Density and mean nearest-neighbour distance in crystals that contain ruthenium, computed values

For 12 crystals that contain ruthenium, density and mean nearest-neighbour distance were computed using PBEsol in VASP 6.6.1, and the results are collected below.

```
crystal             density (g/cm³)  mean nearest-neighbour distance (Å)
NbRu (CsCl type)               10.4                                2.717
TiIr4RuW2 (Pmm2)               18.5                                2.690
Ru2SiGe (Heusler)               9.7                                2.560
Al4NiPtIrRu (Pmmm)             10.4                                2.535
Ru2SiGe (Pmn2_1)                9.1                                2.455
Co2Ru3Mo3 (R32)                11.0                                2.433
PdRuSi (P-62m)                  9.5                                2.403
Ni2PdRuSi4 (Pm)                 7.0                                2.332
SrZrRuPbO6 (Pmmm)               7.5                                2.146
SrCaTiRuO6 (Pmmm)               5.3                                2.081
KLaTiRuO6 (P4mm)                5.9                                2.067
AlIn2RuO6 (R-3)                 7.1                                1.962
```

Broadly, where the density is higher, the mean nearest-neighbour distance is larger too. Co2Ru3Mo3 and Ru2SiGe (Heusler) go against this: Co2Ru3Mo3 has the higher density (11.0 g/cm³ against 9.7 g/cm³), yet its mean nearest-neighbour distance is smaller, 2.433 Å against 2.560 Å. AlIn2RuO6 is a further exception: its density of 7.1 g/cm³ is higher than the 5.3 g/cm³ of SrCaTiRuO6, yet its mean nearest-neighbour distance, 1.962 Å, is smaller than that of SrCaTiRuO6 (2.081 Å). Of all entries, NbRu has the largest mean nearest-neighbour distance (2.717 Å) and AlIn2RuO6 the smallest (1.962 Å).